For 11 crystals of space group I-42d, the lattice parameter c, mean nearest-neighbour distance, band gap and density were calculated with r2SCAN+D3(BJ), using GPAW. The results are given in the following table.

| crystal | c (Å) | mean nearest-neighbour distance (Å) | band gap (eV) | density (g/cm³) |
|---|---|---|---|---|
| LiInTe2 | 12.5729 | 2.75 | 2.0 | 4.8 |
| AlAgTe2 | 12.0223 | 2.66 | 1.8 | 5.4 |
| AlCuTe2 | 11.9365 | 2.58 | 1.8 | 5.3 |
| Al2GeSe | 11.5411 | 2.45 | 1.5 | 3.6 |
| Ga2GeSe | 11.5366 | 2.45 | 0.9 | 5.1 |
| Ga2SiSe | 11.4609 | 2.42 | 1.4 | 4.4 |
| SnS2 | 10.2628 | 2.40 | 2.2 | 3.7 |
| AlCuSe2 | 10.9994 | 2.40 | 1.6 | 4.8 |
| SiSe2 | 9.1896 | 2.29 | 2.7 | 4.1 |
| GeS2 | 9.1086 | 2.23 | 2.8 | 3.3 |
| SiS2 | 8.7376 | 2.14 | 3.4 | 2.4 |

The data show that a larger lattice parameter c is usually found alongside a larger mean nearest-neighbour distance. The mean nearest-neighbour distance ranges from 2.14 Å for SiS2 to 2.75 Å for LiInTe2. The mean nearest-neighbour distance grows at each step of the series SiS2 2.14 Å, GeS2 2.23 Å, SnS2 2.40 Å, in which one element descends its group.